### Crystals of space group Cm: minimum optical phonon frequency and density

For 12 crystals of space group Cm, minimum optical phonon frequency and density were calculated with PET-OMat-S in UPET 0.3.1 and are tabulated below. Unlike the other columns, the mean atomic mass is fixed by the formula alone.

```
crystal      min. optical phonon at Γ (cm⁻¹)  density (g/cm³)  mean atomic mass (u)
Si2SnC3                                  111            4.722                    35
HfCrAs4                                  106            8.224                    88
Ni8Si5Ge3                                 95            6.769                    52
Ti3WSi8                                   89            5.340                    46
Ge5C3                                     79            5.586                    50
KSrAl2Au2                                 46            6.320                    96
PbBi3                                     44            9.729                   209
Al2Sb6PN7                                 26            5.586                    57
W2SiGe3                                   11            8.991                   102
TaSi2C3                                  -42            5.997                    46
AlGa3InN5                                -68            6.835                    42
Sc3Al3In2N8                             -183            5.332                    35
```

Density and mean atomic mass tend to increase together across the table. Compared with Al2Sb6PN7, AlGa3InN5 has a higher density, 6.835 g/cm³ against 5.586 g/cm³, but a lower mean atomic mass, 42 u against 57 u. Despite heavier atoms, Al2Sb6PN7 falls below AlGa3InN5 in density since its volume per atom, 16.972 Å³, is larger than 10.229 Å³. Crystals that contain carbon (3 in total) average 5.435 g/cm³ in density, the others 7.014 g/cm³. In the phonon table, a negative frequency stands for an imaginary one, which shows that the structure is not stable in this form. Calculations of this kind cannot confirm that every crystal here can be made. Some exist only on paper.